Outward shift of the neighbours and defect formation energy of oxygen vacancies

This table holds the outward shift of the neighbours and defect formation energy that I calculated for 7 oxygen vacancies. The calculations were done with PBEsol in Quantum ESPRESSO 7.5.

```
crystal	crystal structure	defect	mean outward shift of neighbours (Å)	defect formation energy (eV)
Sr2HfSnO6	I4/m	O vacancy (4-fold site), cell of 29 atoms	-0.1	4.644
YTaO4	P2/c	O vacancy (3-fold site), cell of 23 atoms	-0.1	6.652
ReW2O9	Cmmm	O vacancy (site 3 of 4), cell of 23 atoms	0.1	4.439
Zr3HfO8	Amm2	O vacancy (site 5 of 6), cell of 23 atoms	-0.1	6.212
BaTiO3	P4mm	O vacancy (next to 2 Ti), −1% biaxial strain in the (001) plane, cell of 29 atoms	0.1	5.573
BaSrTi2O6	P4mm	O vacancy (site 2 of 4), cell of 29 atoms	0.1	5.287
Cs2PbO3	Cmcm	O vacancy (3-fold site), cell of 35 atoms	-0.2	1.232
```

Of all the crystals, the O vacancy in YTaO4 has the highest defect formation energy, at 6.652 eV, and the O vacancy in Cs2PbO3 has the lowest, at 1.232 eV. I see no clear relation between the outward shift of the neighbours and the defect formation energy in this table.